# Worked example: ionisation energy, minimum direct gap and electron affinity of films with (001) faces

Consider the 16 films with (001) faces in the table below, whose ionisation energy, minimum direct gap and electron affinity have been obtained from HSE06@PBE calculations run in GPAW 26.7.0. The crystal structures used here had been relaxed beforehand with another method, PBE.

| crystal | crystal structure | film | ionisation energy (eV) | minimum direct gap (eV) | electron affinity (eV) |
|---|---|---|---|---|---|
| Y2HfO5(001) | Cmcm | 16.3 Å | 5.60 | 4.69 | 1.060 |
| CaSe(001) | rock salt | 8.9 Å | 5.38 | 3.44 | 1.936 |
| PbSeO3(001) | P2_1/m | 6.4 Å | 6.96 | 5.10 | 2.001 |
| CsAgCl2(001) | Cmcm | 8.7 Å | 6.65 | 4.20 | 2.447 |
| Al2O3(001) | C2/m | 5.5 Å | 7.90 | 4.74 | 3.156 |
| TaAlO4(001) | P2/c | 9.9 Å | 8.01 | 4.82 | 3.190 |
| MgGeO3(001) | C2/c | 5.1 Å | 7.71 | 4.55 | 3.293 |
| Si2Ge(001) | C2/m | 19.2 Å, H-capped | 4.81 | 1.47 | 3.429 |
| ZnAs(001) | Pbca | 3.8 Å | 5.07 | 1.98 | 3.469 |
| Si3Ge(001) | P2/m | 20.3 Å, H-capped | 4.71 | 1.21 | 3.501 |
| Ge(001) | P4_32_12 | 8.9 Å, H-capped | 5.38 | 1.85 | 3.576 |
| PbTe(001) | rock salt | 16.4 Å | 4.85 | 1.22 | 3.630 |
| SiO2(001) | P4_12_12 | 12.4 Å | 9.50 | 5.59 | 3.933 |
| Bi2Se3(001) | Pnma | 11.4 Å | 5.93 | 1.99 | 4.081 |
| SnSiO4(001) | P2_1 | 9.4 Å | 9.55 | 4.30 | 5.271 |
| GeSnO4(001) | I4_1/a | 10.9 Å | 9.24 | 2.65 | 6.634 |

As a rule, though not without exceptions, a larger minimum direct gap goes together with a higher ionisation energy in this table. A case that runs against it is Y2HfO5(001), whose minimum direct gap of 4.69 eV exceeds the 2.65 eV of GeSnO4(001), while its ionisation energy of 5.60 eV is lower than the value for GeSnO4(001), 9.24 eV. A similar minimum direct gap does not guarantee a similar ionisation energy. For Y2HfO5(001) and Al2O3(001) the minimum direct gap is 4.69 eV and 4.74 eV, but the ionisation energy is 5.60 eV and 7.90 eV.